Calculated volume per atom, band gap and effective hole mass of crystals of three elements

The values below are calculated, not measured. They give the volume per atom, band gap and effective hole mass of 7 crystals of three elements, from rSCAN runs in VASP.

| crystal | volume per atom (Å³) | band gap (eV) | hole mass (mₑ) |
|---|---|---|---|
| ScHO2 (Pnma) | 9.83 | 5.2 | 2.4 |
| Si2SnO6 (C222) | 16.06 | 4.0 | 2.0 |
| ZrSnO3 (P4mm) | 14.39 | 1.6 | 0.5 |
| Al4As3P (Cm) | 22.22 | 1.8 | 0.3 |
| Al3As2P (P3m1) | 22.01 | 1.7 | 0.3 |
| Al4As3P (Amm2) | 22.22 | 1.6 | 0.3 |
| HfPtGe (half-Heusler) | 19.18 | 1.3 | 0.3 |

Crystals with a larger effective hole mass mostly have a smaller volume per atom. There are exceptions. ZrSnO3 and Si2SnO6 are a counterexample. With 2.0 mₑ against 0.5 mₑ, Si2SnO6 has the larger effective hole mass. But its volume per atom is larger: 16.06 Å³, against 14.39 Å³ for ZrSnO3. Split the table in two. The 3 crystals that contain oxygen have a mean volume per atom of 13.43 Å³. The remaining ones average 21.41 Å³.